Listed here are 14 crystals that contain tungsten together with their longitudinal speed of sound, mean nearest-neighbour distance and elastic constant C33. The values were computed with PET-OMat-S in UPET. Calculations of this kind do not show whether all of these crystals can be made, and some of them exist only on paper.

<table>
<tr><th>crystal</th><th>structure</th><th>longitudinal speed of sound (km/s)</th><th>mean nearest-neighbour distance (Å)</th><th>C33 (GPa)</th></tr>
<tr><td>W5Ge3</td><td>P6_3/mcm</td><td>4.42</td><td>2.5858</td><td>361</td></tr>
<tr><td>Nb3W</td><td>P4/mmm</td><td>4.54</td><td>2.8405</td><td>266</td></tr>
<tr><td>Nb5W2</td><td>I4/mmm</td><td>4.61</td><td>2.8245</td><td>275</td></tr>
<tr><td>Pt2WMo5</td><td>P-4m2</td><td>5.05</td><td>2.5701</td><td>418</td></tr>
<tr><td>CoW4P</td><td>P4/mcc</td><td>5.05</td><td>2.4973</td><td>414</td></tr>
<tr><td>TiCo8W3</td><td>P3m1</td><td>5.36</td><td>2.4517</td><td>359</td></tr>
<tr><td>Nb2W3Mo3</td><td>R-3m</td><td>5.44</td><td>2.7759</td><td>360</td></tr>
<tr><td>AlRhRuW</td><td>P4mm</td><td>5.74</td><td>2.6159</td><td>324</td></tr>
<tr><td>TiWC</td><td>P3m1</td><td>5.88</td><td>2.1175</td><td>389</td></tr>
<tr><td>W4MoN5</td><td>P-6m2</td><td>6.09</td><td>2.1907</td><td>557</td></tr>
<tr><td>Ru3WSi2</td><td>P4/mmm</td><td>6.19</td><td>2.5426</td><td>421</td></tr>
<tr><td>Zr2HfW3N6</td><td>P-6</td><td>6.37</td><td>2.0774</td><td>565</td></tr>
<tr><td>NbNiWSi6</td><td>I4mm</td><td>6.45</td><td>2.4610</td><td>437</td></tr>
<tr><td>V6WN7</td><td>R-3</td><td>7.33</td><td>2.0249</td><td>401</td></tr>
</table>

A higher elastic constant C33 mostly goes together with a smaller mean nearest-neighbour distance in this table. Pt2WMo5 and TiCo8W3 do not follow the tendency. The elastic constant C33 is 418 GPa for Pt2WMo5 and 359 GPa for TiCo8W3, so higher for Pt2WMo5, while the mean nearest-neighbour distance of Pt2WMo5 (2.5701 Å) is larger than that of TiCo8W3 (2.4517 Å). Ru3WSi2 and TiWC form a further pair that does not follow the tendency. For Ru3WSi2 the elastic constant C33 is 421 GPa and for TiWC it is 389 GPa, so the elastic constant C33 of Ru3WSi2 is higher. The mean nearest-neighbour distance of Ru3WSi2, 2.5426 Å, is still larger than that of TiWC, 2.1175 Å. Among these crystals the elastic constant C33 is highest for Zr2HfW3N6 (565 GPa) and lowest for Nb3W (266 GPa). The mean elastic constant C33 is 508 GPa among the 3 crystals that contain nitrogen and 366 GPa among the remainder.